The values of minimum direct gaps shown here for 12 crystals that contain germanium were obtained from calculations with PBE, run in Quantum ESPRESSO 7.5. All crystals were first relaxed with LDA, and the calculations were then performed on the relaxed structures. The mean atomic mass in the table comes from the formula of each crystal rather than from the calculations.

```
crystal,mean atomic mass (u),minimum direct gap (eV)
Zn4Si3GeSb8 (P-4),87,0.4
Sc2GeTe2Se2 (Imm2),82,0.2
Cs2Ge2Br3Cl3 (Cm),76,0.3
SiGe9 (R3m),68,0.3
HfGeO4 (Cmmm),53,1.9
ZnGeN2 (Pna2_1),42,2.0
GeO2 (P3_221),35,3.7
Zn4Si3GeN8 (P-4),33,3.1
MgGeN2 (R3m),31,0.5
SiGeO4 (P2_1),27,4.4
Si2GeN4 (Pm),26,3.9
Si3GeO8 (P3m1),24,4.9
```

In most pairs of crystals, the one with the larger minimum direct gap has the lower mean atomic mass. The comparison of ZnGeN2 with MgGeN2 runs against the tendency: the minimum direct gap of ZnGeN2 is larger (2.0 eV against 0.5 eV), whereas its mean atomic mass is higher (42 u against 31 u). The largest minimum direct gap in the table belongs to Si3GeO8 (4.9 eV), the smallest to Sc2GeTe2Se2 (0.2 eV).